The table below lists shear modulus, elastic constant C13 and Poisson's ratio for 14 crystals of space group R3, calculated with SevenNet-l3i5 in SevenNet 0.13.0.

| crystal | shear modulus (GPa) | C13 (GPa) | Poisson's ratio |
|---|---|---|---|
| SnSb2O6 | 15 | -0.18 | 0.329 |
| Li2NbPO6 | 38 | 13.36 | 0.304 |
| NaLiBi2O6 | 21 | 19.71 | 0.326 |
| ScTiBi2O6 | 31 | 25.10 | 0.259 |
| ScGaBi2O6 | 48 | 49.27 | 0.296 |
| La2ScAlO6 | 47 | 51.58 | 0.314 |
| CdSbO3 | 30 | 64.96 | 0.366 |
| Zr3Si3N8 | 72 | 87.76 | 0.298 |
| LuAlGa2O6 | 75 | 102.09 | 0.315 |
| Lu2ScAlO6 | 76 | 105.63 | 0.306 |
| Ga3InO6 | 73 | 106.87 | 0.322 |
| Sc3AlO6 | 84 | 107.78 | 0.296 |
| Ti2RuBiO6 | 37 | 123.54 | 0.388 |
| Fe4Co3 | 65 | 174.56 | 0.384 |

The table shows a tendency for elastic constant C13 to be higher where shear modulus is higher. Zr3Si3N8 and Ti2RuBiO6 run against this tendency. Zr3Si3N8 has the higher shear modulus, 72 GPa against 37 GPa, yet its elastic constant C13 is lower: 87.76 GPa against 123.54 GPa. Values of elastic constant C13 range from -0.18 GPa for SnSb2O6 to 174.56 GPa for Fe4Co3.